## Density and Debye temperature of crystals of space group P4/mbm

Listed below are 10 crystals of space group P4/mbm with their density and Debye temperature, as obtained from PET-OMAD-S calculations in UPET 0.3.1.

```
crystal	density (g/cm³)	elastic Debye temperature (K)
Li2Ge5	5.48	301.18
LaB2C2	5.35	652.72
Li2Cd5	6.87	163.86
LiLa2Rh2	7.33	189.12
LiNbO3	4.37	683.36
Li2Ga5	5.35	253.29
Nb3C2	8.52	570.71
Ta3B2	15.13	469.59
ScB2C2	3.39	940.54
YB2C2	4.49	832.04
```

The Debye temperature and the density largely run in opposite directions: the higher the density, the lower the Debye temperature in most cases. One deviation is found for Nb3C2 and Li2Ga5. The density is 8.52 g/cm³ for Nb3C2 and 5.35 g/cm³ for Li2Ga5, while the Debye temperature is 570.71 K and 253.29 K, so the Debye temperature of Nb3C2 is higher despite its higher density. Among the listed crystals, the density of Ta3B2 is highest and that of ScB2C2 is lowest, with 15.13 g/cm³ and 3.39 g/cm³ respectively.